### Crystals with the zinc-blende structure that contain nitrogen: lattice parameter a and density

For 9 crystals with the zinc-blende structure that contain nitrogen we give the lattice parameter a and density. All values were computed with r2SCAN using GPAW 26.7.0.

| crystal | a (Å) | density (g/cm³) |
|---|---|---|
| InN | 5.00 | 6.865 |
| NbN | 4.74 | 6.676 |
| TaN | 4.73 | 12.221 |
| WN | 4.63 | 13.221 |
| GaN | 4.54 | 5.944 |
| VN | 4.42 | 5.011 |
| AlN | 4.38 | 3.245 |
| CoN | 4.22 | 6.429 |
| BN | 3.61 | 3.507 |

WN has the highest density in the table (13.221 g/cm³) and AlN the lowest (3.245 g/cm³). There is a general tendency for the density to increase with the lattice parameter a. InN and WN go against this: InN has the larger lattice parameter a (5.00 Å against 4.63 Å), yet its density is lower (6.865 g/cm³ against 13.221 g/cm³). Likewise, VN and CoN do not follow the pattern. VN has the larger lattice parameter a, 4.42 Å against 4.22 Å. Its density, however, is lower than the one obtained for CoN: 5.011 g/cm³ compared with 6.429 g/cm³. The density increases steadily down the group in VN 5.011 g/cm³, NbN 6.676 g/cm³, TaN 12.221 g/cm³.